**Results for crystals that contain silicon: density, maximum zone-centre phonon frequency without LO shift and minimum optical phonon frequency**

Each of the 16 crystals that contain silicon below was calculated with Tersoff in LAMMPS 22 Jul 2025, and the table gives the resulting density, maximum zone-centre phonon frequency without LO shift and minimum optical phonon frequency.

| crystal | structure | density (g/cm³) | max. phonon at Γ, no LO shift (cm⁻¹) | min. optical phonon at Γ (cm⁻¹) |
|---|---|---|---|---|
| SiGe5 | P3m1 | 4.89 | 425.0 | 94 |
| SiGe5 | Imm2 | 4.89 | 427.1 | 134 |
| SiGe2 | Imm2 | 4.42 | 443.0 | 141 |
| SiGe3 | R-3m | 4.66 | 498.2 | 76 |
| SiGe | Amm2 | 3.93 | 500.8 | 124 |
| Si2Ge | Imm2 | 3.42 | 514.1 | 153 |
| Si2Ge | I-4m2 | 3.42 | 514.1 | 150 |
| Si3Ge | P3m1 | 3.16 | 517.7 | 144 |
| SiGe | Pmna | 3.93 | 517.9 | 119 |
| Si3Ge | P-6m2 | 3.16 | 521.3 | 86 |
| Si3Ge | Imm2 | 3.16 | 523.3 | 133 |
| Si5Ge | P-3m1 | 2.89 | 528.4 | 64 |
| Si5Ge | P2/m | 2.89 | 529.9 | 118 |
| Si9Ge | I-4 | 2.67 | 531.6 | 191 |
| SiC | Pnnm | 3.24 | 1521.1 | 323 |
| SiC2 | P-3m1 | 3.07 | 2277.1 | 270 |

Sorting by maximum zone-centre phonon frequency without LO shift roughly sorts by density as well, but in the opposite direction. This does not hold for SiC against Si5Ge (P-3m1). With 1521.1 cm⁻¹ its maximum zone-centre phonon frequency without LO shift is higher than the 528.4 cm⁻¹ of Si5Ge (P-3m1), but its density is higher: 3.24 g/cm³ compared with 2.89 g/cm³. SiGe (Pmna) and Si2Ge (Imm2) also go against the trend. SiGe (Pmna) has the higher maximum zone-centre phonon frequency without LO shift (517.9 cm⁻¹ against 514.1 cm⁻¹), yet its density is higher (3.93 g/cm³ against 3.42 g/cm³).